# Results for crystals that contain vanadium, Debye temperature, elastic constant C12 and volume per atom

All 7 crystals that contain vanadium in the table were run with SevenNet-l3i5 in SevenNet, and the columns give Debye temperature, elastic constant C12 and volume per atom.

| crystal | elastic Debye temperature (K) | C12 (GPa) | volume per atom (Å³) |
|---|---|---|---|
| Nb2VCN2 (I4mm) | 606 | 233 | 10.5 |
| Ba2TiVO6 (P4/mmm) | 478 | 133 | 13.0 |
| VFeIrGe (F-43m) | 292 | 182 | 13.2 |
| V6AlP (Pm-3) | 413 | 152 | 13.0 |
| VCo3N (Pm-3m) | 441 | 180 | 10.2 |
| NbVSi3C5 (P3m1) | 594 | 123 | 11.4 |
| V2ZnAl (P4/mmm) | 364 | 107 | 14.1 |

The largest volume per atom in the table belongs to V2ZnAl at 14.1 Å³, and the smallest to VCo3N at 10.2 Å³. Crystals with a larger volume per atom mostly have a lower Debye temperature, though not in every case. NbVSi3C5 goes against this: its volume per atom is larger than that of VCo3N (11.4 Å³ against 10.2 Å³), yet its Debye temperature is higher, 594 K against 441 K.